### A table of density and mean nearest-neighbour distance for crystals of two elements

Collected here are 12 crystals of two elements together with their density and mean nearest-neighbour distance, as calculated in MACE 0.3.16 with MACE-MPA-0. Only the mean atomic mass is not a calculated result. It is obtained from the formula.

| crystal | structure | density (g/cm³) | mean atomic mass (u) | mean nearest-neighbour distance (Å) |
|---|---|---|---|---|
| MoO3 | ReO3 type | 4.19 | 36 | 1.92 |
| MnGe | P2_13 | 7.88 | 64 | 2.42 |
| SiGe7 | P-4m2 | 4.86 | 67 | 2.45 |
| RhGe | Pnma | 9.42 | 88 | 2.49 |
| Ni5Pt | Cmmm | 11.47 | 81 | 2.51 |
| TaAs | NiAs type | 12.32 | 128 | 2.61 |
| GeAs | P4/mmm | 6.12 | 74 | 2.71 |
| TiAl2 | Cmmm | 3.58 | 34 | 2.72 |
| W3Mo | Fm-3m | 16.86 | 162 | 2.75 |
| TiTa | I4_1/amd | 10.91 | 114 | 2.83 |
| La7Pt3 | P6_3mc | 8.33 | 156 | 3.00 |
| Sr2Pb3 | P4/mbm | 7.41 | 159 | 3.27 |

Crystals with a higher density tend to have a higher mean atomic mass as well. Not every pair fits, however. Compared with Sr2Pb3, Ni5Pt has the higher density, 11.47 g/cm³ against 7.41 g/cm³, and still its mean atomic mass of 81 u is lower than the 159 u of Sr2Pb3. Comparing Sr2Pb3 with Ni5Pt, the heavier atoms of Sr2Pb3 would by themselves raise its density, but they occupy more room, 35.71 Å³ per atom against 11.79 Å³. As density is the mean atomic mass over the volume per atom, this difference in volume is what makes Sr2Pb3 the less dense of the two. Of the crystals in the table, W3Mo has the highest density, at 16.86 g/cm³, while TiAl2 has the lowest, at 3.58 g/cm³.